Calculations with PBE in VASP gave the lattice parameter a and band gap of 8 crystals of space group Fm-3m that contain bromine, which are listed in the table.

```
crystal     a (Å)  band gap (eV)
Cs2TeBr6    11.32            2.2
Cs2AlAgBr6  10.93            1.2
Cs2SeBr6    11.13            1.9
Cs2CaZnBr6  11.13            2.5
Cs2LiLaBr6  11.44            3.8
Cs2InCuBr6  10.94            0.0
Cs2SnBr6    11.25            1.5
Cs2ScTlBr6  11.75            3.0
```

Where the lattice parameter a was larger, the band gap was mostly larger too. Cs2SnBr6 and Cs2CaZnBr6 did not fit this. The lattice parameter a of Cs2SnBr6 was larger (11.25 Å against 11.13 Å), but its band gap, 1.5 eV, was smaller than the 2.5 eV of Cs2CaZnBr6.